### Maximum zone-centre phonon frequency without LO shift, mean nearest-neighbour distance and minimum optical phonon frequency, crystals that contain indium

15 crystals that contain indium with their maximum zone-centre phonon frequency without LO shift, mean nearest-neighbour distance and minimum optical phonon frequency, calculated with PBE+D3 in CP2K.

| crystal | structure | max. phonon at Γ, no LO shift (cm⁻¹) | mean nearest-neighbour distance (Å) | min. optical phonon at Γ (cm⁻¹) |
|---|---|---|---|---|
| GaIn3N4 | P-43m | 585.8 | 2.065 | 105.07 |
| AlIn2AsN2 | P3m1 | 740.4 | 2.115 | 33.97 |
| In2Pb2O5 | Ima2 | 595.2 | 2.198 | 40.06 |
| Ga3In2As4P | R3m | 346.0 | 2.484 | 37.71 |
| GaIn2As3 | Imm2 | 259.7 | 2.544 | -64.08 |
| AlIn3As3P | P3m1 | 409.4 | 2.550 | 33.90 |
| GaInSe2 | P-6m2 | 282.6 | 2.569 | -41.58 |
| In2AsP | P-4m2 | 291.1 | 2.604 | 64.36 |
| AlInBiAs | Pmm2 | 308.9 | 2.635 | 38.10 |
| GaIn3Sb2As2 | P-4m2 | 232.8 | 2.683 | -99.85 |
| AlGaIn2Sb4 | P-4m2 | 306.8 | 2.740 | -118.40 |
| GaIn2Sb3 | P3m1 | 212.5 | 2.774 | 31.02 |
| AgInTe2 | I-42d | 167.1 | 2.794 | 20.60 |
| Cs2InCuBr6 | Fm-3m | 146.1 | 2.922 | -59.83 |
| Cs2InAgBr6 | Fm-3m | 163.1 | 2.986 | 28.53 |

Cs2InAgBr6 has the largest mean nearest-neighbour distance (2.986 Å), and GaIn3N4 has the smallest mean nearest-neighbour distance (2.065 Å). Where maximum zone-centre phonon frequency without LO shift is higher, mean nearest-neighbour distance is mostly smaller. For AlInBiAs the maximum zone-centre phonon frequency without LO shift is higher than for GaIn2As3 (308.9 cm⁻¹, 259.7 cm⁻¹), but the mean nearest-neighbour distance is larger (2.635 Å, 2.544 Å). Phonon frequencies listed as negative are imaginary. Where they occur, the structure is not stable in this form.